# Crystals that contain chlorine compared by maximum atomic spin moments

Computed with LDA (VWN) (FLEUR): maximum atomic spin moments for 6 crystals that contain chlorine. Relaxation was done separately, with PBE+D3(BJ). The mean atomic mass needs no calculation, just the formula.

| crystal | structure | max. spin moment of an atom (μB) | mean atomic mass (u) |
|---|---|---|---|
| VCl2 | CdI2 type | 2.6 | 40.6 |
| PrBiSe2Cl2 | P4mm | 2.0 | 96.5 |
| CeBiSe2Cl2 | P4mm | 0.8 | 96.3 |
| VAsCl | P3m1 | 0.5 | 53.8 |
| CuCl2 | C2/m | 0.0 | 44.8 |
| CrWAs2Cl2 | P-6m2 | 0.0 | 76.1 |

Sorting by the maximum atomic spin moment does not sort the mean atomic mass in any clear way.

Whether every crystal here can actually be made is not something these calculations tell you. Some are purely hypothetical.